**Table of mean nearest-neighbour distance, band gap and density for crystals that contain cadmium**

The values below are calculated, not measured. They give the mean nearest-neighbour distance, band gap and density of 7 crystals that contain cadmium, from PBE+D4 runs in CP2K. Note one point about the mean atomic mass. It is taken from the formula, not calculated. Band gaps calculated with PBE+D4 are usually smaller than measured ones.

| crystal | mean nearest-neighbour distance (Å) | band gap (eV) | mean atomic mass (u) | density (g/cm³) |
|---|---|---|---|---|
| InCdTeSe (P4/mmm) | 2.9496 | 0.0 | 108 | 6.9 |
| SrCd2As2 (P-3m1) | 2.8249 | 0.2 | 92 | 6.0 |
| MgCdS2 (R-3m) | 2.6327 | 1.4 | 50 | 4.4 |
| CdHg2 (I4/mmm) | 2.9807 | 0.0 | 171 | 12.2 |
| CaCdF4 (R-3m) | 2.3785 | 4.2 | 38 | 4.6 |
| CdSe (rock salt) | 2.8439 | 0.0 | 96 | 6.9 |
| Zn3CdS4 (Amm2) | 2.3484 | 1.8 | 55 | 4.1 |

The band gap and the mean atomic mass tend to move in opposite ways. A larger band gap usually comes with a lower mean atomic mass. MgCdS2 and Zn3CdS4 are a counterexample. With 1.8 eV against 1.4 eV, Zn3CdS4 has the larger band gap. But its mean atomic mass is higher: 55 u, against 50 u for MgCdS2.